# Films with (110) faces compared by density of states near the Fermi level and surface energy

The 11 films with (110) faces in this table are compared by density of states near the Fermi level and surface energy. The calculations used PBEsol and were run in VASP 6.6.1.

| crystal | crystal structure | film | DOS within 0.2 eV of the Fermi level (states/eV per atom) | surface energy (J/m²) |
|---|---|---|---|---|
| Fe3Si(110) | Fm-3m | 7.9 Å | 0.870 | 2.6 |
| CuIr(110) | P4/mmm | 3.8 Å | 2.643 | 2.6 |
| NiPd(110) | P4/mmm | 5.7 Å | 1.764 | 2.1 |
| TiAl(110) | P4/mmm | 9.9 Å | 0.886 | 1.8 |
| Zr2ZnPt(110) | P4mm | 9.5 Å | 0.693 | 1.6 |
| ScVAl2(110) | Pmmm | 9.1 Å | 1.223 | 1.6 |
| LiGaPd2(110) | Heusler | 8.4 Å | 0.437 | 1.3 |
| NiPtSiGe(110) | P4mm | 9.4 Å | 0.250 | 0.8 |
| PtSn4(110) | Ccce | 11.2 Å | 0.447 | 0.8 |
| Li2TlCd(110) | F-43m | 7.1 Å | 0.394 | 0.7 |
| CoAuSb4(110) | P2/m | 6.3 Å | 0.491 | 0.6 |

Crystals with a higher density of states near the Fermi level tend to have a higher surface energy. CoAuSb4(110) and NiPtSiGe(110) run against this tendency. Although the density of states near the Fermi level of CoAuSb4(110) is higher, 0.491 states/eV per atom as against 0.250 states/eV per atom, its surface energy (0.6 J/m²) is lower than that of NiPtSiGe(110) (0.8 J/m²). The tendency is also broken by ScVAl2(110) and Fe3Si(110). Although the density of states near the Fermi level of ScVAl2(110) is higher, at 1.223 states/eV per atom against 0.870 states/eV per atom, its surface energy of 1.6 J/m² is lower than the 2.6 J/m² of Fe3Si(110).